The unnamed code was used to compute the electron affinity, band gap and ionisation energy of 12 films that contain oxygen with HISS+SOC. The table collects the results. Before these calculations, the structures had been relaxed with HSE06.

```
crystal        crystal structure    film  electron affinity (eV)  band gap (eV)  ionisation energy (eV)
Ba3Lu2O6(101)             I4/mmm   4.2 Å                     1.2            4.1                     5.3
Ba4P2O(110)                 Cmce   9.7 Å                     1.3            1.5                     2.8
CaSnO3(10-11)                R-3   9.1 Å                     2.0            4.7                     6.7
HfO2(010)                   Pnma   8.2 Å                     2.6            6.3                     8.9
InBiO3(11-20)                R3c   8.8 Å                     3.3            4.0                     7.3
ScZrTaO6(100)             P4_2nm   7.2 Å                     3.6            5.9                     9.4
Ca2PtO4(100)                Pbam  14.3 Å                     3.6            2.2                     5.8
TaGaO4(010)                 P2/c  11.2 Å                     3.7            5.7                     9.4
Bi2SeO6(110)                Ccce  10.7 Å                     3.8            4.2                     8.0
NbGaO4(010)                 P2/c  16.7 Å                     3.9            5.3                     9.2
BiVO4(100)              I4_1/amd  11.0 Å                     4.6            4.0                     8.7
CdSnO3(11-20)                R3c   8.3 Å                     5.0            3.1                     8.1
```

There is a clear trend. A larger band gap tends to come with a higher ionisation energy. A few crystals may break it. The tendency does not hold for CaSnO3(10-11) and BiVO4(100). With 4.7 eV against 4.0 eV, CaSnO3(10-11) has the larger band gap, but with 6.7 eV against 8.7 eV, its ionisation energy is lower. At the top for band gap stands HfO2(010), with 6.3 eV. At the bottom stands Ba4P2O(110), with 1.5 eV.